For this report I calculated the mean nearest-neighbour distance, band gap and surface energy of 11 films with (11-20) faces, using PBE in Quantum ESPRESSO 7.5, and the results are gathered in the table below.

| crystal | crystal structure | film | mean nearest-neighbour distance (Å) | band gap (eV) | surface energy (J/m²) |
|---|---|---|---|---|---|
| ZnCdO2(11-20) | R3m | 5.1 Å | 1.97 | 1.087 | 0.7 |
| MoN(11-20) | P6_3/mmc | 4.3 Å | 2.07 | 0.000 | 2.3 |
| NbN(11-20) | WC type | 4.4 Å | 2.12 | 0.000 | 2.9 |
| TaNbC2(11-20) | P-6m2 | 9.2 Å | 2.17 | 0.000 | 2.4 |
| VP(11-20) | NiAs type | 11.0 Å | 2.34 | 0.000 | 1.9 |
| Ga5As3P2(11-20) | R3m | 6.0 Å | 2.42 | 0.425 | 0.7 |
| In5As2P3(11-20) | R3m | 4.3 Å | 2.55 | 1.694 | 0.4 |
| BaCuP(11-20) | P6_3/mmc | 8.5 Å | 2.57 | 0.528 | 0.6 |
| CuPt(11-20) | WC type | 8.2 Å | 2.59 | 0.000 | 1.8 |
| MgCdTe2(11-20) | P3m1 | 4.6 Å | 2.76 | 2.534 | 0.2 |
| KIn2AgSe2(11-20) | P-3m1 | 6.1 Å | 2.83 | 0.000 | 0.2 |

Broadly speaking, the mean nearest-neighbour distance falls as the surface energy rises, though there are some exceptions. TaNbC2(11-20) goes against this. Its surface energy is higher than that of ZnCdO2(11-20) (2.4 J/m² against 0.7 J/m²), yet its mean nearest-neighbour distance is larger (2.17 Å against 1.97 Å).